## Computed electron affinity, band gap and ionisation energy for a set of films with (010) faces

The following table collects electron affinity, band gap and ionisation energy for 9 films with (010) faces. These are calculated values, obtained with RPBE using SIESTA 5.4.2. The crystal structures were relaxed beforehand with PBE, a different method from the one used for these values.

| crystal | crystal structure | film | electron affinity (eV) | band gap (eV) | ionisation energy (eV) |
|---|---|---|---|---|---|
| YSc2N3(010) | C2/m | 14.8 Å | 2.1 | 0.15 | 2.2 |
| Ba3Cd2As4(010) | C2/m | 4.7 Å | 1.6 | 0.63 | 2.3 |
| GeSnN2(010) | Ima2 | 3.9 Å | 3.7 | 1.04 | 4.7 |
| GaCuTeSe(010) | Cc | 4.2 Å | 3.4 | 1.63 | 5.0 |
| Ge2N2O(010) | Cmc2_1 | 8.8 Å | 4.7 | 1.64 | 6.4 |
| NbVO5(010) | Cm | 9.3 Å | 4.8 | 1.71 | 6.5 |
| SiGeN2O(010) | Cm | 9.0 Å | 4.4 | 1.83 | 6.3 |
| ZrO2(010) | P2_1/c | 10.5 Å | 1.0 | 2.28 | 3.3 |
| Na3ScCl6(010) | P2_1/c | 10.8 Å | 3.4 | 3.26 | 6.7 |

Among the crystals in the table, Na3ScCl6(010) has the largest band gap (3.26 eV), and YSc2N3(010) has the smallest band gap (0.15 eV). There is a tendency in the table for the band gap to be larger where the ionisation energy is higher. We should not read too much into this tendency. For Ge2N2O(010) the ionisation energy is 6.4 eV and for ZrO2(010) it is 3.3 eV, so Ge2N2O(010) has the higher ionisation energy. Its band gap, however, is smaller, at 1.64 eV against 2.28 eV.